## On the density of states near the Fermi level and defect formation energy of point defects in crystals that contain titanium

For 6 point defects in crystals that contain titanium, the density of states near the Fermi level and defect formation energy were calculated with PBE, using the unnamed code. The results are collected in the following table.

| crystal | crystal structure | defect | DOS within 0.4 eV of the Fermi level (states/eV per atom) | defect formation energy (eV) |
|---|---|---|---|---|
| Ti | hcp | O interstitial, cell of 37 atoms | 1.19 | -5.548 |
| Ti2SiGe | C2/m | Ge vacancy, cell of 31 atoms | 0.68 | 1.958 |
| Ti3TaSi4 | Pmmm | Ta vacancy, cell of 31 atoms | 0.64 | 1.257 |
| TiNbGe4 | Amm2 | C interstitial, cell of 31 atoms | 0.51 | 2.577 |
| Ti6CN5 | Cmmm | B interstitial, cell of 25 atoms | 0.39 | 4.559 |
| Ba2TiTaO6 | P4/mmm | O vacancy (next to 1 Ta and 1 Ti), cell of 29 atoms | 0.31 | 6.262 |

Crystals with a higher density of states near the Fermi level tended to have a lower defect formation energy. One exception was the Ge vacancy in Ti2SiGe: its density of states near the Fermi level was higher than that of the Ta vacancy in Ti3TaSi4 (0.68 states/eV per atom against 0.64 states/eV per atom), yet its defect formation energy, 1.958 eV, was higher than the 1.257 eV of the Ta vacancy in Ti3TaSi4.

All defects were treated as neutral. Their energies were given for atoms exchanged with the pure elements.